### Defect formation energy, maximum gap near the Fermi level and outward shift of the neighbours of point defects in crystals that contain cadmium

Below are 13 point defects in crystals that contain cadmium. Their defect formation energy, maximum gap near the Fermi level and outward shift of the neighbours come from calculations with PBEsol in the unnamed code.

```
crystal      crystal structure                                                                                              defect  defect formation energy (eV)  max. gap near the Fermi level (eV)  mean outward shift of neighbours (Å)
MgZnCd2S4                   Pm  S vacancy (next to 1 Cd, 1 Mg and 2 Zn), −1.2% biaxial strain in the (001) plane, cell of 31 atoms                          3.34                                 1.8                                  -0.2
ScInCdO4                   R3m                                                                 Sc-on-Cd antisite, cell of 49 atoms                         -5.46                                 1.5                                  -0.2
ZnBe2Cd3Te6                 P1                                                   Zn-on-Be antisite (site 2 of 2), cell of 36 atoms                         -0.21                                 1.3                                   0.2
MgCd5S6                   P3m1                                                                 Cd-on-Mg antisite, cell of 48 atoms                          1.55                                 1.3                                   0.1
MgCdSeS                   Pmm2                                                                        Cd vacancy, cell of 31 atoms                          3.72                                 1.3                                  -0.4
Al2Cd3SnO8                  Cm                                                           O vacancy (site 8 of 8), cell of 27 atoms                          2.14                                 1.2                                   0.3
Cd6Se5S                     R3                                                          Se vacancy (site 2 of 3), cell of 23 atoms                          2.75                                 1.1                                  -0.3
Cd5HgS6                   P3m1                                                           S vacancy (site 1 of 6), cell of 35 atoms                          2.77                                 0.8                                  -0.4
CdHg4S5                  I-4m2                                                           S vacancy (site 3 of 3), cell of 29 atoms                          1.95                                 0.7                                  -0.3
Cd2SeS                   I-42d                                                                  Se-on-S antisite, cell of 40 atoms                          0.17                                 0.7                                   0.1
Cd2AsPSe6                    –                                            Se-on-Cd antisite (site 2 of 2), sheet, cell of 30 atoms                          2.47                                 0.7                                   0.1
Cd3HgTe2SeS                 Cm                                                                        Se vacancy, cell of 31 atoms                          2.01                                 0.7                                  -0.2
Cd3Cu2Sn3O8                 C2                                                   Cd-on-Sn antisite (site 1 of 2), cell of 32 atoms                          1.39                                 0.5                                   0.1
```

The defect formation energy does not tell us much about the maximum gap near the Fermi level in this table. There is no clear pattern.